This table covers 10 films that contain cobalt. For each, it gives the maximum atomic spin moment, surface energy and work function, calculated with PBE in GPAW.

<table>
<tr><th>crystal</th><th>crystal structure</th><th>film</th><th>max. spin moment of an atom (μB)</th><th>surface energy (J/m²)</th><th>work function (eV)</th></tr>
<tr><td>Fe2Co(110)</td><td>Cmme</td><td>5.8 Å</td><td>2.825</td><td>2.5</td><td>4.28</td></tr>
<tr><td>FeCo(11-20)</td><td>R-3m</td><td>8.9 Å</td><td>2.927</td><td>2.4</td><td>4.19</td></tr>
<tr><td>Fe3Co(010)</td><td>Cmmm</td><td>8.1 Å</td><td>2.742</td><td>2.4</td><td>4.83</td></tr>
<tr><td>MnGaCo2(110)</td><td>Heusler</td><td>8.1 Å</td><td>3.155</td><td>2.1</td><td>4.66</td></tr>
<tr><td>Fe2CoNi(110)</td><td>Pmmm</td><td>6.2 Å</td><td>2.845</td><td>2.1</td><td>4.85</td></tr>
<tr><td>CoNiCu(110)</td><td>I4mm</td><td>7.1 Å</td><td>1.876</td><td>2.1</td><td>4.66</td></tr>
<tr><td>CoCu(11-20)</td><td>WC type</td><td>3.7 Å</td><td>1.914</td><td>1.9</td><td>4.47</td></tr>
<tr><td>Co3Ag(111)</td><td>Cu3Au type</td><td>8.5 Å</td><td>1.865</td><td>1.4</td><td>4.87</td></tr>
<tr><td>ZnCo(10-10)</td><td>P6/mmm</td><td>7.1 Å</td><td>1.495</td><td>1.3</td><td>4.58</td></tr>
<tr><td>CoAg(11-20)</td><td>R-3m</td><td>8.1 Å</td><td>1.858</td><td>1.1</td><td>4.16</td></tr>
</table>

Maximum atomic spin moment and surface energy mostly rise together. A larger maximum atomic spin moment usually comes with a higher surface energy. Compare MnGaCo2(110) with Fe2Co(110). The maximum atomic spin moment of MnGaCo2(110) is larger, at 3.155 μB against 2.825 μB. But its surface energy is lower, at 2.1 J/m² against 2.5 J/m². Fe2CoNi(110) and Fe3Co(010) form another counterexample. The maximum atomic spin moment of Fe2CoNi(110) is larger (2.845 μB against 2.742 μB), while its surface energy is lower (2.1 J/m² against 2.4 J/m²). The 4 crystals that contain iron have a mean maximum atomic spin moment of 2.835 μB. The others have a mean of 2.027 μB.